The lattice parameters a of the 12 crystals of the CsCl type that contain antimony in the following table are calculated values, obtained with PBE as implemented in VASP. The mean atomic mass listed in the table is not a result of the calculations but follows directly from the chemical formula.

```
crystal  a (Å)  mean atomic mass (u)
NiSb     3.263                 90.23
OsSb     3.292                156.00
WSb      3.330                152.80
MnSb     3.363                 88.35
SbP      3.467                 76.37
SbS      3.476                 76.91
GaSb     3.611                 95.74
HgSb     3.745                161.18
SbBr     3.766                100.83
InSb     3.804                118.29
YSb      3.805                105.33
SbI      3.937                124.33
```

The lattice parameter a ranges from 3.263 Å for NiSb up to 3.937 Å for SbI. Within this set, knowing the mean atomic mass of a crystal says little about its lattice parameter a.